## Density of states near the Fermi level and Fermi velocity in crystals of space group Cm

This table gives calculated density of states near the Fermi level and Fermi velocity of 8 crystals of space group Cm. The calculations were done with PBEsol in Quantum ESPRESSO. The mean atomic mass needs no calculation, since it follows from each formula.

| crystal | DOS within 0.2 eV of the Fermi level (states/eV per atom) | mean atomic mass (u) | mean Fermi velocity (×10⁵ m/s) |
|---|---|---|---|
| CoIr2Ru | 1.213 | 136.1 | 3.37 |
| NiCu2Pt | 0.904 | 95.2 | 2.72 |
| NiCu2Ir | 1.082 | 94.5 | 2.37 |
| TaVH | 0.621 | 77.6 | 4.46 |
| NiCu2Ag | 0.523 | 73.4 | 5.04 |
| NiPtRu2 | 1.132 | 114.0 | 3.48 |
| Co2NiRu | 1.395 | 69.4 | 2.49 |
| Si2GeSn | 0.341 | 61.9 | 9.11 |

Si2GeSn has the highest Fermi velocity in the table (9.11 ×10⁵ m/s), and NiCu2Ir has the lowest Fermi velocity (2.37 ×10⁵ m/s). Density of states near the Fermi level and Fermi velocity mostly change in opposite directions, with higher densities of states near the Fermi level going along with lower Fermi velocities. Compare CoIr2Ru and NiCu2Ir. With 1.213 states/eV per atom, the density of states near the Fermi level of CoIr2Ru is higher than the 1.082 states/eV per atom of NiCu2Ir, yet its Fermi velocity, 3.37 ×10⁵ m/s, is higher than 2.37 ×10⁵ m/s. A mean Fermi velocity of 3.22 ×10⁵ m/s holds for the 5 crystals that contain nickel. The rest average 5.65 ×10⁵ m/s.